Crystals of four elements and their calculated density of states near the Fermi level and net spin moment per atom

The values in the table come from revPBE calculations in SIESTA and give the density of states near the Fermi level and net spin moment per atom of 12 crystals of four elements. The crystal structures come from an earlier relaxation with PBEsol. We take the mean atomic mass directly from the formula rather than from the calculations.

<table>
<tr><th>crystal</th><th>structure</th><th>DOS within 0.2 eV of the Fermi level (states/eV per atom)</th><th>mean atomic mass (u)</th><th>net moment per atom (μB)</th></tr>
<tr><td>Fe3CoNiPt</td><td>P4mm</td><td>0.9</td><td>80</td><td>1.83</td></tr>
<tr><td>Fe2Co2NiPt</td><td>Amm2</td><td>0.8</td><td>81</td><td>1.63</td></tr>
<tr><td>MnCoNiPd</td><td>Pmm2</td><td>0.7</td><td>70</td><td>1.58</td></tr>
<tr><td>MnFeNiPt</td><td>Pmmm</td><td>1.2</td><td>91</td><td>1.57</td></tr>
<tr><td>MnCoPt2B2</td><td>Cm</td><td>0.7</td><td>88</td><td>0.71</td></tr>
<tr><td>CaTiAsCl</td><td>Pmm2</td><td>0.5</td><td>50</td><td>0.49</td></tr>
<tr><td>Ba2Mn3As2O2</td><td>I-4m2</td><td>0.3</td><td>69</td><td>0.49</td></tr>
<tr><td>CaTiAsBr</td><td>Pmm2</td><td>0.7</td><td>61</td><td>0.48</td></tr>
<tr><td>ZrTiCoSi2</td><td>I-4m2</td><td>0.9</td><td>51</td><td>0.23</td></tr>
<tr><td>HfRuSn2O6</td><td>P4/mmm</td><td>0.4</td><td>61</td><td>0.13</td></tr>
<tr><td>Lu2TiAlO6</td><td>I4/m</td><td>0.5</td><td>52</td><td>0.09</td></tr>
<tr><td>TiCdH3F3</td><td>Pmmm</td><td>0.1</td><td>28</td><td>0.05</td></tr>
</table>

Crystals with a higher mean atomic mass tend to have a larger net spin moment per atom as well, though the relation is not strict. HfRuSn2O6 and CaTiAsCl go against this tendency: HfRuSn2O6 has the higher mean atomic mass (61 u against 50 u), yet its net spin moment per atom is smaller (0.13 μB against 0.49 μB). Splitting the table, we find a mean net spin moment per atom of 1.65 μB for the 4 crystals that contain nickel and of 0.33 μB for the rest.